The data set contains 19 films with (001) faces. For each, the mean nearest-neighbour distance and surface energy were calculated with SevenNet-l3i5, using SevenNet 0.13.0.

| crystal | crystal structure | film | mean nearest-neighbour distance (Å) | surface energy (J/m²) |
|---|---|---|---|---|
| Pt(001) | fcc | 15.9 Å | 2.7922 | 1.6 |
| VF2(001) | rutile | 4.9 Å | 2.0266 | 1.0 |
| MgTi2O5(001) | Cmcm | 15.2 Å | 1.8713 | 1.0 |
| TiSiGe(001) | C2/c | 10.9 Å | 2.5853 | 1.4 |
| TiPd(001) | Pmma | 9.8 Å | 2.6771 | 1.4 |
| InN(001) | rock salt | 14.0 Å | 2.3257 | 0.6 |
| RuSi(001) | P2_13 | 11.7 Å | 2.4183 | 1.8 |
| HfTiO4(001) | P2/c | 7.7 Å | 1.9559 | 1.0 |
| CoPt(001) | P2/m | 12.9 Å | 2.5646 | 1.9 |
| TiAl2(001) | I4_1/amd | 18.1 Å | 2.7380 | 1.5 |
| CaC2(001) | Cmcm | 7.1 Å | 1.7345 | 0.5 |
| Hf2Ag(001) | I4/mmm | 5.9 Å | 2.9284 | 2.0 |
| CoNiSiGe(001) | P2_1 | 9.1 Å | 2.3349 | 0.8 |
| Co3Cu2(001) | C2/m | 11.8 Å | 2.4449 | 1.9 |
| Zr2HfN3(001) | I4/mmm | 20.6 Å | 2.2492 | 1.4 |
| Co5Ni(001) | P2/m | 12.0 Å | 2.4560 | 2.0 |
| Mo(001) | bcc | 6.3 Å | 2.6454 | 3.1 |
| TiSi2(001) | Fddd | 6.4 Å | 2.5588 | 1.6 |
| CoCu2(001) | I4/mmm | 5.6 Å | 2.4698 | 1.3 |

Of the crystals listed, Mo(001) has the highest surface energy (3.1 J/m²) and CaC2(001) the lowest (0.5 J/m²). As a tendency, the mean nearest-neighbour distance is larger for crystals whose surface energy is higher. Co3Cu2(001) and TiPd(001) run against the tendency: with a surface energy of 1.9 J/m² against 1.4 J/m², Co3Cu2(001) has the higher surface energy, whereas its mean nearest-neighbour distance, 2.4449 Å against 2.6771 Å, is smaller.